Films that contain gallium: minimum direct gap, ionisation energy and electron affinity

Below are 8 films that contain gallium with their minimum direct gap, ionisation energy and electron affinity. We computed them with PBE, using GPAW 26.7.0.

<table>
<tr><th>crystal</th><th>crystal structure</th><th>film</th><th>minimum direct gap (eV)</th><th>ionisation energy (eV)</th><th>electron affinity (eV)</th></tr>
<tr><td>AlGaBiAs(11-20)</td><td>R3m</td><td>10.8 Å</td><td>0.270</td><td>4.5</td><td>4.2</td></tr>
<tr><td>AlGaSbAs(010)</td><td>Cm</td><td>10.5 Å</td><td>1.048</td><td>4.7</td><td>3.8</td></tr>
<tr><td>Ga2InAs3(010)</td><td>Imm2</td><td>12.5 Å</td><td>0.692</td><td>4.9</td><td>4.2</td></tr>
<tr><td>Ga6AsP5(100)</td><td>C2</td><td>11.8 Å</td><td>1.172</td><td>5.2</td><td>4.0</td></tr>
<tr><td>Al2GaAs2P(010)</td><td>Cm</td><td>6.0 Å</td><td>0.654</td><td>5.3</td><td>4.9</td></tr>
<tr><td>Al2GaAs3(100)</td><td>I-4m2</td><td>4.1 Å</td><td>1.793</td><td>5.5</td><td>3.7</td></tr>
<tr><td>Al2GaP3(100)</td><td>I-4m2</td><td>3.9 Å</td><td>2.273</td><td>5.9</td><td>3.7</td></tr>
<tr><td>LiGaS2(110)</td><td>I-42d</td><td>6.0 Å</td><td>2.723</td><td>6.2</td><td>3.5</td></tr>
</table>

A larger electron affinity tends to go with a smaller minimum direct gap. Not all crystals follow this. Ga6AsP5(100) has a larger electron affinity than AlGaSbAs(010), 4.0 eV against 3.8 eV. Its minimum direct gap, 1.172 eV, is still larger than the 1.048 eV of AlGaSbAs(010). The minimum direct gap is largest for LiGaS2(110), with 2.723 eV, and smallest for AlGaBiAs(11-20), with 0.270 eV.